Using VASP and the PBE+U method, we computed the lattice parameter c and band gap on the k-point mesh for 7 crystals of space group R3 that contain fluorine, and the table gathers them in one place. A gap below 0.1 eV counts as zero.

| crystal | c (Å) | gap on the k-point mesh (eV) |
|---|---|---|
| Mn3AsO4F3 | 3.789 | 2.55 |
| Fe3PO4F3 | 4.156 | 3.37 |
| Mn3SbO4F3 | 3.882 | 2.31 |
| VMn3O4F3 | 3.714 | 2.17 |
| Co3PO4F3 | 4.036 | 3.15 |
| Mn3PO4F3 | 4.162 | 3.31 |
| Ni3AsO4F3 | 3.832 | 3.25 |

- Crystals with a larger lattice parameter c tend to have a larger band gap on the k-point mesh as well.
- Compare Mn3SbO4F3 and Mn3AsO4F3: the lattice parameter c is larger for Mn3SbO4F3 (3.882 Å, against 3.789 Å), while the band gap on the k-point mesh is smaller (2.31 eV, against 2.55 eV).
- No crystal here exceeds Mn3PO4F3 in lattice parameter c, which reaches 4.162 Å, and none falls below VMn3O4F3, at 3.714 Å.